Calculated elastic constant C44, elastic constant C33, elastic constant C12 and elastic constant C13 for a set of crystals of two elements

Using optB86b-vdW within VASP, we calculated the elastic constant C44, elastic constant C33, elastic constant C12 and elastic constant C13 of 7 crystals of two elements. The results are collected in the table.

| crystal | C44 (GPa) | C33 (GPa) | C12 (GPa) | C13 (GPa) |
|---|---|---|---|---|
| WTe2 (P6_3/mmc) | 21.10 | 46.5 | 26.5 | 12 |
| WS2 (P6_3/mmc) | 16.82 | 50.2 | 54.6 | 11 |
| MgO (wurtzite) | 60.73 | 114.3 | 101.3 | 96 |
| ZnO (wurtzite) | 35.03 | 205.6 | 118.1 | 104 |
| NbIr (P4/mmm) | 141.93 | 458.8 | 145.6 | 197 |
| CuIr (P4/mmm) | 102.25 | 246.0 | 196.0 | 207 |
| HfN (rock salt) | 117.02 | 628.6 | 247.2 | 107 |

A higher elastic constant C33 is, for the most part, accompanied by a higher elastic constant C12. A counterexample is given by NbIr and CuIr. With an elastic constant C33 of 458.8 GPa, NbIr exceeds CuIr (246.0 GPa) in this respect, but its elastic constant C12, 145.6 GPa, is lower than the 196.0 GPa found for CuIr. Of all entries, HfN shows the highest elastic constant C33, 628.6 GPa, whereas the elastic constant C33 of WTe2, 46.5 GPa, is the lowest.